## Data set of Fermi velocity, elastic constant C11 and elastic constant C13 for crystals that contain aluminium

This data set lists the Fermi velocity, elastic constant C11 and elastic constant C13 of 10 crystals that contain aluminium, all calculated with PBE in VASP.

| crystal | structure | mean Fermi velocity (×10⁵ m/s) | C11 (GPa) | C13 (GPa) |
|---|---|---|---|---|
| TiAlCu2 | P4/mmm | 3.27 | 194 | 116 |
| AlGaCoRu | P4mm | 3.55 | 288 | 140 |
| AlCoCu | I4mm | 3.95 | 216 | 135 |
| TiAlIr2 | P4/mmm | 4.97 | 351 | 166 |
| ZrAl3 | I4/mmm | 5.94 | 209 | 44 |
| Al2AsP | R-3m | 7.11 | 154 | 62 |
| Al2SbAs | P-4m2 | 9.35 | 107 | 41 |
| Al2Pt | I4/mmm | 9.67 | 166 | 86 |
| MgAl | R-3m | 12.04 | 82 | 37 |
| AlSb | R-3m | 12.92 | 49 | 57 |

Looking at the elastic constant C11 and the elastic constant C13 side by side, the two tend to rise together. Not every pair follows the trend. ZrAl3, whose elastic constant C11 is higher than that of Al2AsP (209 GPa versus 154 GPa), has an elastic constant C13 of 44 GPa, which is lower than the 62 GPa found for Al2AsP. The elastic constant C13 ranges from 37 GPa for MgAl to 166 GPa for TiAlIr2.